The table below gives the change in volume per atom, maximum gap near the Fermi level and distance to the site's neighbours of 15 point defects in crystals that contain sulfur, calculated with PBE in VASP 6.6.1.

| crystal | crystal structure | defect | change in volume (%) | max. gap near the Fermi level (eV) | mean distance to neighbours (Å) |
|---|---|---|---|---|---|
| Al2CS | R3m | N-doped, −2% biaxial strain in the (0001) plane, cell of 28 atoms | -0.8 | 1.0 | 1.9693 |
| Cu3AsS4 | Pmn2_1 | Si-doped, cell of 32 atoms | -1.2 | 1.2 | 2.1688 |
| Hg3SeSBr2 | C2 | 8.33% Al | 3.2 | 1.4 | 2.3127 |
| ZnS | P6_3mc | 25% Al | 2.3 | 1.8 | 2.3456 |
| ZnCd5Se5S | Pm | 10% Al | -0.6 | 0.5 | 2.4652 |
| Cd8Te3SeS4 | P3m1 | 12.5% P | -0.3 | 0.3 | 2.5189 |
| RuGeS | Pmn2_1 | Al-doped, cell of 24 atoms | 0.2 | 0.4 | 2.5240 |
| In2S3 | R-3c | Mg-doped, cell of 30 atoms | -0.7 | 0.6 | 2.6130 |
| Cd2SeS | P3m1 | As-doped, cell of 36 atoms | 0.6 | 0.6 | 2.6156 |
| Zn3TeSeS | P3m1 | I-doped, cell of 24 atoms | 4.5 | 0.3 | 2.8657 |
| CdS | wurtzite | Br-doped, cell of 36 atoms | 2.4 | 1.0 | 2.8984 |
| KNbSO2 | P4mm | Ba-doped, cell of 30 atoms | -0.1 | 1.8 | 2.9562 |
| Cd3HgSe2S2 | Pmm2 | I-doped, cell of 32 atoms | 2.7 | 0.3 | 3.0703 |
| La2PbS4 | I-42d | Sb-doped, cell of 28 atoms | 1.0 | 1.2 | 3.1217 |
| Sr4Se3S | R-3m | I-doped, cell of 32 atoms | 1.5 | 2.2 | 3.2875 |

If we split the table, the 5 crystals that contain cadmium average 0.5 eV in maximum gap near the Fermi level, and the rest average 1.2 eV. The maximum gap near the Fermi level and the distance to the site's neighbours of these crystals do not follow each other in any clear way.